For this entry we calculated the maximum atomic spin moment and maximum gap near the Fermi level of 7 point defects in crystals that contain tin, using WC as implemented in GPAW. The atomic positions and cell shapes used here were obtained earlier with PBE.

| crystal | crystal structure | defect | max. spin moment of an atom (μB) | max. gap near the Fermi level (eV) |
|---|---|---|---|---|
| Ba2ZrSnO6 | P4/mmm | Zr vacancy, cell of 39 atoms | 0.27 | 3.06 |
| HfSi2SnO8 | I-4m2 | 12.5% B | 0.13 | 2.07 |
| Cs2SnI3Br3 | Fmm2 | 16.7% S | 0.30 | 1.95 |
| Na6Sn2S7 | C2/c | Nb-doped, cell of 30 atoms | 0.41 | 1.94 |
| SnSiO4 | P2_1 | N-doped, cell of 24 atoms | 0.29 | 1.77 |
| HfSnPb2O6 | Amm2 | 16.7% N | 0.27 | 1.25 |
| ZnSnS2 | – | 11.1% In, sheet | 0.13 | 0.95 |

As far as this table goes, the maximum gap near the Fermi level and the maximum atomic spin moment are not related in any obvious way. The maximum gap near the Fermi level ranges from 0.95 eV for ZnSnS2 with 11.1% In up to 3.06 eV for the Zr vacancy in Ba2ZrSnO6.